Calculated degree of spin polarisation near the Fermi level and density of states near the Fermi level are given for 7 crystals that contain aluminium. The calculations were done with r2SCAN in the unnamed code.

```
crystal            degree of spin polarisation (%)  DOS within 0.2 eV of the Fermi level (states/eV per atom)
Cr2AlN (P6_3/mmc)                              8.8                                                       0.43
MnAl2B6 (R-3m)                                11.5                                                       0.20
Ti4Al3Ru (Im-3m)                              33.4                                                       0.61
AlCo2 (P-3m1)                                 33.9                                                       0.51
TiAl5 (R32)                                   37.6                                                       0.43
MnAlFe2 (Heusler)                             46.2                                                       0.91
MnAlNi2 (Heusler)                             49.8                                                       0.67
```

Of all entries, the density of states near the Fermi level of MnAlFe2 is highest (0.91 states/eV per atom). That of MnAl2B6 is lowest (0.20 states/eV per atom). The degree of spin polarisation near the Fermi level and the density of states near the Fermi level tend to rise together. A higher degree of spin polarisation near the Fermi level is mostly found with a higher density of states near the Fermi level. Against this tendency, the density of states near the Fermi level of TiAl5 (0.43 states/eV per atom) is lower than that of Ti4Al3Ru (0.61 states/eV per atom), although TiAl5 has a higher degree of spin polarisation near the Fermi level (37.6 % against 33.4 %).